### Calculated change in volume per atom, maximum gap near the Fermi level and distance to the site's neighbours for point defects in crystals that contain titanium

The change in volume per atom, maximum gap near the Fermi level and distance to the site's neighbours shown here for 9 point defects in crystals that contain titanium were obtained by calculation, with PBE as the method and CP2K as the program.

| crystal | crystal structure | defect | change in volume (%) | max. gap near the Fermi level (eV) | mean distance to neighbours (Å) |
|---|---|---|---|---|---|
| TiSi5C6 | P3m1 | 20% P | -0.555 | 0.51 | 1.869 |
| BaTiO3 | Amm2 | 16.7% Ni | -1.445 | 1.43 | 1.920 |
| TiSiC2 | P3m1 | V-doped, cell of 36 atoms | -0.652 | 0.93 | 1.933 |
| HfTi2O6 | C2 | Zr-doped, cell of 36 atoms | 0.660 | 3.69 | 1.970 |
| La2Ti2O7 | Cmc2_1 | Sc-doped, cell of 44 atoms | 1.628 | 2.88 | 2.063 |
| TiSi2GeN4O2 | P1 | 16.7% Cl | 4.396 | 2.83 | 2.297 |
| TiPtSi | I-4m2 | 25% Ta, −0.8% biaxial strain in the (001) plane | 1.014 | 0.96 | 2.562 |
| ZrTiPb2O6 | P4mm | 16.7% P | 19.409 | 0.74 | 2.576 |
| SrTiO3 | cubic perovskite | Rb-doped, cell of 40 atoms | 0.700 | 1.80 | 2.873 |

If we compare the change in volume per atom with the distance to the site's neighbours, we find that the two rise together for the most part. TiSi2GeN4O2 with 16.7% Cl does not fit this tendency: its change in volume per atom is larger than that of Rb-doped SrTiO3 (4.396 % against 0.700 %), yet its distance to the site's neighbours is smaller (2.297 Å against 2.873 Å). The largest distance to the site's neighbours in the table belongs to Rb-doped SrTiO3, at 2.873 Å, and the smallest to TiSi5C6 with 20% P, at 1.869 Å.